The table lists the Debye temperature, volume per atom and longitudinal speed of sound of 9 crystals of space group P2, calculated with PET-OMAD-S in UPET. Unlike the other columns, the mean atomic mass is obtained directly from the formula and not from the calculations.

```
crystal,elastic Debye temperature (K),volume per atom (Å³),longitudinal speed of sound (km/s),mean atomic mass (u)
AgAu2PdSn16,129.9,24.5,2.9,125.4
TiNbWSi6,592.6,13.8,7.1,54.8
Hf3WSi5Ge3,423.2,15.7,5.4,89.8
Zr3WSi5Ge3,478.2,15.9,6.1,68.0
Ti3WSi5Ge3,544.8,14.2,6.6,57.1
ZnHg5SeS5,175.6,24.7,3.3,109.0
TaAl2BiO8,515.0,10.4,6.3,47.7
ZrTiTaSi6,539.9,14.8,6.7,54.3
ZrTaWSi6,520.1,14.5,6.4,69.4
```

The Debye temperature ranges from 129.9 K for AgAu2PdSn16 to 592.6 K for TiNbWSi6. Crystals with a higher Debye temperature generally have a higher longitudinal speed of sound as well. Ti3WSi5Ge3 and ZrTiTaSi6 are one exception. Ti3WSi5Ge3 has the higher Debye temperature of the two, 544.8 K compared with 539.9 K, while its longitudinal speed of sound, 6.6 km/s, is lower than that of ZrTiTaSi6, 6.7 km/s. For Ti3WSi5Ge3 544.8 K, Zr3WSi5Ge3 478.2 K, Hf3WSi5Ge3 423.2 K, which differ only in one element taken from successive periods of the same group, the Debye temperature decreases steadily. The 6 crystals that contain silicon have a mean Debye temperature of 516.5 K, the others a mean of 273.5 K.

Such results leave open whether every crystal listed can be synthesized. Several are hypothetical structures.